Here we have 10 films with (11-20) faces, and for each one the table lists the ionisation energy, electron affinity and band gap, all calculated with PBE+D3 in VASP. Before any of these calculations, the crystal structures had been relaxed with PBEsol, which is another method.

```
crystal,crystal structure,film,ionisation energy (eV),electron affinity (eV),band gap (eV)
SrClF(11-20),P6_3/mmc,8.2 Å,6.75,1.45,5.297
K5Br2Cl3(11-20),R-3m,9.0 Å,5.66,1.54,4.125
MgZnHgTe3(11-20),P3m1,4.5 Å,5.36,3.30,2.061
MgZnO2(11-20),P3m1,9.8 Å,5.69,3.58,2.110
Zn2CdTe2Se(11-20),P3m1,8.5 Å,5.34,3.69,1.651
HgZnTe2(11-20),R3m,6.7 Å,5.02,3.91,1.109
AlAgS2(11-20),P3m1,15.7 Å,5.75,4.14,1.606
Al3As2P(11-20),P3m1,7.9 Å,5.48,4.31,1.173
AlInS3(11-20),R3c,12.6 Å,6.11,5.02,1.097
CaSb2O6(11-20),P-31m,10.5 Å,7.17,5.32,1.852
```

As a rough rule in this table, a larger band gap goes along with a smaller electron affinity, with some exceptions. One exception is CaSb2O6(11-20) against HgZnTe2(11-20): CaSb2O6(11-20) has the larger band gap (1.852 eV against 1.109 eV), yet its electron affinity is larger, 5.32 eV against 3.91 eV.

Nothing in the table has a band gap above that of SrClF(11-20), 5.297 eV, or below that of AlInS3(11-20), 1.097 eV. Averaging the band gap over the 3 crystals that contain aluminium gives 1.292 eV. Over the others it gives 2.601 eV.